### Crystals that contain selenium and their computed density, volume per atom and formation energy

For 9 crystals that contain selenium, we calculated density, volume per atom and formation energy with SevenNet-0 as implemented in SevenNet, and the results are collected below.

```
crystal	density (g/cm³)	volume per atom (Å³)	formation energy (eV/atom)
Rb2CdSeSO6 (R-3m)	4.279	17.3	-1.43
Zn3SeS2 (R3)	4.398	21.3	-0.77
Zn2SeS (Pmc2_1)	4.582	21.9	-0.76
TaCdSe2 (P-6m2)	7.852	23.9	-0.63
MgSiSe3 (R-3)	4.411	21.8	-0.57
AlAuSe2 (R3m)	5.929	26.7	-0.43
Sn6SeS5 (C2/m)	5.158	25.5	-0.41
Sn3Te2Se (I4/mmm)	6.095	31.3	-0.35
Ge2Se3S (C2)	4.038	28.4	-0.29
```

There is a clear tendency in the table for a higher formation energy to come with a larger volume per atom. Look at MgSiSe3 and Zn2SeS to see that the rule is not strict: MgSiSe3 has a higher formation energy (-0.57 eV/atom against -0.76 eV/atom), but a smaller volume per atom (21.8 Å³ against 21.9 Å³). The highest formation energy in the table belongs to Ge2Se3S (-0.29 eV/atom), the lowest to Rb2CdSeSO6 (-1.43 eV/atom).